The table lists 12 sheets that contain tellurium with their energy above the bulk, mean nearest-neighbour distance and layer spacing. Every value comes from my CHGNet 0.3.0+D3(BJ) calculations in the chgnet package.

```
crystal,form,energy above the bulk (J/m²),mean nearest-neighbour distance (Å),layer spacing (Å)
MoTeSe,4 layers,0.65,2.6073,6.557
WTeSe,2 layers,0.63,2.6160,6.697
As2Te3,2 layers,0.60,2.7730,7.293
W2TeS3,2 layers,0.55,2.4530,6.459
Ga2TeSe,2 layers,0.42,2.5106,8.197
Sb2Te2Se,3 layers,0.39,2.9765,9.999
Sb4Te3Se3,2 layers,0.39,2.9010,9.940
BiSbTe3,3 layers,0.38,3.0534,10.165
Sb2Te3,2 layers,0.38,3.0218,10.346
Bi2Te3,2 layers,0.36,3.0973,10.333
MnBi2Te2Se2,2 layers,0.35,2.8716,13.662
MnBi2Te4,2 layers,0.34,2.9450,13.951
```

Of all the crystals here, MnBi2Te4 has the largest layer spacing, 13.951 Å, and W2TeS3 the smallest layer spacing, 6.459 Å. As far as I can see, energy above the bulk tends to drop as layer spacing rises in this set. An exception I noticed is WTeSe: its layer spacing of 6.697 Å is above the 6.459 Å of W2TeS3, but its energy above the bulk, 0.63 J/m², is higher than the 0.55 J/m² I get for W2TeS3. Among the 4 crystals that contain bismuth, the mean layer spacing is 12.028 Å, compared with 8.186 Å for the remaining ones.